# Crystals that contain antimony and their minimum direct gaps

Below are 10 crystals that contain antimony. Their minimum direct gaps were calculated with PBE. The program was Quantum ESPRESSO 7.5. The column with the mean atomic mass needs no calculation. The formula determines it.

| crystal | structure | minimum direct gap (eV) | mean atomic mass (u) |
|---|---|---|---|
| Ta2NbSbO10 | Pm | 1.838 | 52.61 |
| LiAg2SbI6 | P4/m | 0.240 | 110.58 |
| BiSbTe3 | Cc | 0.468 | 142.71 |
| Al2Ga3Sb2As3 | Imm2 | 0.327 | 73.14 |
| LiSbS3 | R3c | 0.572 | 44.98 |
| Li2VSbO6 | P4/m | 1.278 | 28.26 |
| NaLiSb2F12 | R-3m | 4.664 | 31.34 |
| Rb2Mg2BiSb | P4mm | 0.701 | 91.71 |
| LiSbO2 | Pmma | 2.161 | 40.17 |
| Ba2NbSbO6 | Amm2 | 0.964 | 58.53 |

The largest minimum direct gap in the table belongs to NaLiSb2F12, at 4.664 eV. The smallest belongs to LiAg2SbI6, at 0.240 eV. As a rule, a higher mean atomic mass goes with a smaller minimum direct gap in this table. An exception is LiSbO2. Its mean atomic mass of 40.17 u is higher than the 28.26 u of Li2VSbO6. Its minimum direct gap of 2.161 eV is larger than the 1.278 eV of Li2VSbO6.